# Point defects in crystals that contain oxygen: distance to the site's neighbours and gap between filled and empty levels

The following table contains calculated values of distance to the site's neighbours and gap between filled and empty levels for 6 point defects in crystals that contain oxygen. The calculations were carried out in the unnamed code with PBEsol.

| crystal | crystal structure | defect | mean distance to neighbours (Å) | gap between filled and empty levels (eV) |
|---|---|---|---|---|
| Ca3GeO | Imma | Sb-doped, cell of 30 atoms | 3.3630 | 0.0 |
| MgZn2O3 | I-4m2 | Y-doped, −2.4% biaxial strain in the (001) plane, cell of 30 atoms | 2.1235 | 0.0 |
| SiGe3O8 | C2 | 8.33% Bi | 2.1041 | 0.4 |
| SiO2 | rutile | Cd-doped, cell of 48 atoms | 2.0432 | 0.0 |
| SnO2 | P4_2/mnm | Ru-doped, cell of 24 atoms | 1.9952 | 0.3 |
| Bi2SeO2 | I4/mmm | 10% Ga | 1.9000 | 0.5 |

In general, the distance to the site's neighbours tends to be smaller where the gap between filled and empty levels is larger. This is a tendency, not a strict rule. The trend does not hold everywhere. Compared with Cd-doped SiO2, SiGe3O8 with 8.33% Bi has a larger gap between filled and empty levels (0.4 eV against 0.0 eV), but its distance to the site's neighbours is larger (2.1041 Å against 2.0432 Å).